Crystals of space group P4/mmm: calculated formation energy and mean nearest-neighbour distance

Calculations with SevenNet-l3i5 in SevenNet 0.13.0 give the formation energy and mean nearest-neighbour distance listed below for 11 crystals of space group P4/mmm. The mean atomic mass is given by the formula of each crystal and does not come from the calculations.

<table>
<tr><th>crystal</th><th>formation energy (eV/atom)</th><th>mean nearest-neighbour distance (Å)</th><th>mean atomic mass (u)</th></tr>
<tr><td>ZrTiSn2O6</td><td>-2.208</td><td>2.17</td><td>47.25</td></tr>
<tr><td>LaTaGe2O6</td><td>-1.587</td><td>2.17</td><td>56.11</td></tr>
<tr><td>ZrHfO4</td><td>-3.371</td><td>2.21</td><td>55.62</td></tr>
<tr><td>ZrNb2Pb3O9</td><td>-2.071</td><td>2.23</td><td>69.51</td></tr>
<tr><td>BaCaPb2O6</td><td>-1.573</td><td>2.32</td><td>68.78</td></tr>
<tr><td>Ni3PtSi8</td><td>-0.395</td><td>2.36</td><td>49.65</td></tr>
<tr><td>InPt5Si</td><td>-0.549</td><td>2.57</td><td>159.76</td></tr>
<tr><td>V2ZnAl</td><td>-0.121</td><td>2.66</td><td>48.56</td></tr>
<tr><td>Ga2PtRh</td><td>-0.591</td><td>2.68</td><td>109.36</td></tr>
<tr><td>YInP2</td><td>-0.774</td><td>2.80</td><td>66.42</td></tr>
<tr><td>LaScIn6</td><td>-0.419</td><td>3.22</td><td>109.10</td></tr>
</table>

In most cases, the crystals with a higher formation energy are also those with a larger mean nearest-neighbour distance. An exception is found in Ni3PtSi8 and YInP2: although the formation energy of Ni3PtSi8 is higher (-0.395 eV/atom against -0.774 eV/atom), its mean nearest-neighbour distance is smaller than that of YInP2 (2.36 Å against 2.80 Å). The mean formation energy is -2.550 eV/atom for the 3 crystals that contain zirconium and -0.751 eV/atom for the others. The formation energy ranges from -3.371 eV/atom for ZrHfO4 to -0.121 eV/atom for V2ZnAl.